### Density, maximum zone-centre phonon frequency without LO shift, minimum optical phonon frequency and volume per atom of crystals that contain potassium

The table lists the density, maximum zone-centre phonon frequency without LO shift, minimum optical phonon frequency and volume per atom of 9 crystals that contain potassium, calculated with MACE-MPA-0 in MACE 0.3.16.

```
crystal             density (g/cm³)  max. phonon at Γ, no LO shift (cm⁻¹)  min. optical phonon at Γ (cm⁻¹)  volume per atom (Å³)
CsKH4SO5 (Cm)                 2.486                                  3206                            49.09                16.037
K2ZrZnO4 (F-43m)              2.723                                   882                          -171.10                22.777
K2ScTa2O8 (P4/mmm)            4.989                                   837                          -293.99                15.696
KLaTi2O6 (I-42m)              5.076                                   784                          -108.36                12.096
KLaTaInO6 (P4mm)              6.718                                   763                           -66.74                14.083
K2NbSbO6 (P4/mmm)             4.908                                   745                          -146.38                13.155
KYMo2O6 (P-6m2)               5.062                                   694                          -265.25                13.642
KInO2 (R-3m)                  4.406                                   477                          -115.76                17.519
K2LiLuCl6 (R-3m)              2.820                                   343                           -51.19                27.842
```

The table shows no clear relation between the maximum zone-centre phonon frequency without LO shift and the density. CsKH4SO5 tops the table in maximum zone-centre phonon frequency without LO shift with 3206 cm⁻¹. K2LiLuCl6 sits at the bottom with 343 cm⁻¹.

Negative numbers in the frequency column mark imaginary phonon modes, and an imaginary mode indicates that this form of the structure is not stable.